### Computed values of formation energy and effective electron mass for crystals that contain oxygen

The table below contains 11 crystals that contain oxygen, together with their formation energy and effective electron mass as calculated in VASP with r2SCAN.

```
crystal            formation energy (eV/atom)  electron mass (mₑ)
YTi2AuO6 (Pmn2_1)                       -2.86                2.11
ZrHfSn2O8 (P2_1)                        -2.83                0.43
ScGa3O6 (R-3)                           -2.51                0.32
SiGeSn2O8 (Pmmn)                        -2.05                0.26
Li2SbAsO6 (R-3)                         -1.83                0.49
HgPb2B2O6 (R-3m)                        -1.66                0.42
AgSnBO4 (I-4)                           -1.61                0.34
InHO2 (Pmn2_1)                          -1.60                0.26
Ag3PO4 (Pnma)                           -1.25                0.42
TeO2 (P4_12_12)                         -1.13                1.00
GeC2O6 (C222)                           -1.00                0.69
```

There is no clear tendency linking the effective electron mass to the formation energy here. For YTi2AuO6 and ZrHfSn2O8, the formation energy is nearly equal (-2.86 eV/atom and -2.83 eV/atom), while the effective electron mass differs markedly (2.11 mₑ and 0.43 mₑ).